### Elastic constant C33, bulk modulus, shear modulus and mean nearest-neighbour distance across crystals of three elements

The table below lists elastic constant C33, bulk modulus, shear modulus and mean nearest-neighbour distance for 10 crystals of three elements. All values were calculated with EAM in LAMMPS.

| crystal | structure | C33 (GPa) | bulk modulus (GPa) | shear modulus (GPa) | mean nearest-neighbour distance (Å) |
|---|---|---|---|---|---|
| Fe2Co3Cu3 | P-4m2 | 154 | 128.5 | 49.84 | 2.528 |
| FeNi3Pt4 | P4mm | 226 | 214.5 | 58.47 | 2.541 |
| Ni2PdPt | R3m | 287 | 187.0 | 58.14 | 2.543 |
| Fe2Co3Pt3 | P-4m2 | 229 | 202.6 | 54.32 | 2.567 |
| CoCuAg | P3m1 | 219 | 133.6 | 38.64 | 2.584 |
| Fe4CoPt5 | P4/mmm | 235 | 217.3 | 59.35 | 2.615 |
| Fe5Pd4Pt | P4/mmm | 202 | 180.8 | 56.01 | 2.636 |
| Cu3Ag3Au2 | P4mm | 140 | 125.9 | 34.81 | 2.694 |
| Ta5CoMo4 | P4/mmm | 283 | 204.8 | 78.42 | 2.746 |
| Al6CuAg | P4/mmm | 141 | 103.5 | 35.05 | 2.800 |

Crystals with a higher elastic constant C33 mostly have a higher shear modulus as well. It is a tendency, not a strict rule. Ni2PdPt is one case that doesn't fit. Its elastic constant C33 of 287 GPa is higher than the 235 GPa of Fe4CoPt5. Its shear modulus of 58.14 GPa is lower than the 59.35 GPa of Fe4CoPt5. The 4 crystals that contain copper have a mean elastic constant C33 of 164 GPa. The others average 244 GPa.